Using VASP 6.6.1 with PBE, we obtained the mean nearest-neighbour distance and band gap of 17 crystals of space group I-4 that contain nitrogen, listed in the table below. Unlike the other columns, the mean atomic mass comes from the formula and not from the calculations.

| crystal | mean nearest-neighbour distance (Å) | mean atomic mass (u) | band gap (eV) |
|---|---|---|---|
| Al2GaBN4 | 1.7377 | 23.82 | 3.1 |
| Si5GeN8 | 1.7581 | 23.22 | 3.6 |
| TiSi5N8 | 1.7620 | 21.45 | 2.7 |
| HfSi5N8 | 1.7667 | 30.78 | 3.4 |
| ZrSi5N8 | 1.7675 | 24.55 | 3.3 |
| SiGe4SnN8 | 1.8299 | 39.24 | 1.5 |
| NaAlSi2N4 | 1.8399 | 20.27 | 3.0 |
| AlAgSi2N4 | 1.8461 | 30.88 | 1.7 |
| Ge5SnN8 | 1.8716 | 42.42 | 1.1 |
| ZnSi2GeN4 | 1.8728 | 31.28 | 0.0 |
| HfGe5N8 | 1.8735 | 46.69 | 1.2 |
| MgSi2GeN4 | 1.8811 | 26.14 | 0.0 |
| Zn2SiSnN4 | 1.8841 | 41.70 | 1.3 |
| MgZnSiSnN4 | 1.8897 | 36.56 | 1.6 |
| Zr5SiN8 | 1.9376 | 42.59 | 1.5 |
| Al5AsN4 | 1.9684 | 26.59 | 1.9 |
| Hf5GeN8 | 1.9789 | 76.94 | 1.8 |

As the mean nearest-neighbour distance grows, the mean atomic mass tends to grow with it, though not in every case. Compare Al5AsN4 and Ge5SnN8: the mean nearest-neighbour distance is 1.9684 Å for Al5AsN4 and 1.8716 Å for Ge5SnN8, while the mean atomic mass is 26.59 u and 42.42 u. Against the tendency, the mean atomic mass of Al5AsN4 is lower. Each step in TiSi5N8 1.7620 Å, ZrSi5N8 1.7675 Å, HfSi5N8 1.7667 Å takes one element one period further down its group, yet the mean nearest-neighbour distance goes up at some steps and down at others.